**Table of minimum direct gap, ionisation energy and electron affinity for films that contain selenium**

This section records the minimum direct gap, ionisation energy and electron affinity calculated for 15 films that contain selenium. All values came from HSE06 calculations carried out in VASP. These calculations were based on structures that had earlier been relaxed with r2SCAN.

```
crystal,crystal structure,film,minimum direct gap (eV),ionisation energy (eV),electron affinity (eV)
Cd3Se2S(001),Immm,17.7 Å,0.244,5.4,5.16
Cd2HgTe2Se(11-20),P3m1,9.0 Å,1.758,5.8,4.04
Ag2HgGeSe4(100),I-42m,8.8 Å,1.098,6.2,5.12
Cu2SiSe3(010),Cc,11.6 Å,1.623,5.9,4.72
PbSe2(100),I4/mcm,12.8 Å,1.038,5.1,4.59
GaTlSe2(100),I4/mcm,4.0 Å,1.462,6.1,4.62
GaCuSe2(110),I-42d,7.9 Å,2.192,5.8,3.66
CdHg2Te2Se(11-20),P3m1,9.2 Å,1.539,5.6,4.08
LaCuSeO(100),P4/nmm,8.0 Å,2.352,4.2,1.85
InAgSe2(110),I-42d,8.6 Å,1.986,6.3,4.27
SnSe(001),rock salt,6.0 Å,1.466,4.6,3.10
LaSeF(11-20),P6_3/mmc,6.3 Å,2.821,5.1,2.33
CdSe(10-10),wurtzite,15.2 Å,1.916,6.2,4.33
Zn2BeSe2S(11-20),P3m1,3.8 Å,4.181,6.8,2.64
In2CuAsSe2(100),I-4m2,8.4 Å,0.836,5.2,4.38
```

The minimum direct gap ranged from 0.244 eV for Cd3Se2S(001) to 4.181 eV for Zn2BeSe2S(11-20). On the whole, where the electron affinity was larger, the minimum direct gap was smaller. This tendency did not hold for InAgSe2(110) and SnSe(001). Although InAgSe2(110) had the larger electron affinity (4.27 eV against 3.10 eV), its minimum direct gap of 1.986 eV was larger than the 1.466 eV of SnSe(001).